A look at volume per atom and formation energy in crystals of space group Amm2

Calculations with LDA in GPAW give the volume per atom and formation energy of 18 crystals of space group Amm2, collected in the table below.

```
crystal        volume per atom (Å³)  formation energy (eV/atom)
Al2In4B2Sb7As                26.691                       0.104
Si7Sn                        21.233                       0.074
Si7Ge                        20.037                       0.006
Al2In4B2SbAs7                22.617                      −0.049
Ga4Sb3P                      25.620                      −0.152
Al4Sb3P                      26.090                      −0.216
Al5In3As8                    24.035                      −0.364
PdPt5Ge3                     14.758                      −0.410
TiVSi4                       13.082                      −0.509
TiTaSi4                      14.005                      −0.513
Pd5PtGe3                     14.408                      −0.546
CaHfSi2                      18.618                      −0.573
TiNbSi4                      14.024                      −0.577
CaHfPt2                      18.977                      −0.877
SrCa3Zn2N4                   15.885                      −0.911
PbTiO3                       11.977                      −2.618
KNbO3                        12.354                      −2.940
Ba2HfTiO6                    13.338                      −3.590
```

Al2In4B2Sb7As tops the list for volume per atom with 26.691 Å³, while PbTiO3 comes last with 11.977 Å³. Where the volume per atom is larger, the formation energy is mostly higher too. SrCa3Zn2N4 and TiVSi4 go against this tendency. SrCa3Zn2N4 has the larger volume per atom (15.885 Å³ against 13.082 Å³), yet its formation energy is lower than that of TiVSi4: −0.911 eV/atom compared with −0.509 eV/atom. The comparison of Al4Sb3P with Si7Sn runs against the trend as well. Although Al4Sb3P has the larger volume per atom (26.090 Å³ versus 21.233 Å³), the formation energy of Al4Sb3P, at −0.216 eV/atom, is lower than the 0.074 eV/atom found for Si7Sn.